# Bulk modulus, shear modulus and band gap for crystals of space group Pm-3m

For 8 crystals of space group Pm-3m we ran GFN1-xTB calculations in tblite 0.8.0. The table shows the resulting bulk modulus, shear modulus and band gap.

```
crystal   bulk modulus (GPa)  shear modulus (GPa)  band gap (eV)
Ag4Br3Cl                  55                   10          1.654
Ag4BrCl3                  58                    9          1.637
CuAg3Br4                  58                   11          1.565
Cu3AgBr4                  65                   17          1.114
Cu4Br3Cl                  71                   23          1.283
SiGe3C4                  184                  131          0.000
B4P3N                    208                  130          0.000
B4PN3                    274                  175          0.000
```

- The 5 crystals that contain bromine have a mean band gap of 1.451 eV. For the others the mean is 0.000 eV.
- If you compare pairs of crystals, the one with the larger band gap mostly has the lower bulk modulus.
- Not every pair follows this. For Cu4Br3Cl the band gap is 1.283 eV and the bulk modulus is 71 GPa. For Cu3AgBr4 they are 1.114 eV and 65 GPa. So the larger band gap here comes with the higher bulk modulus.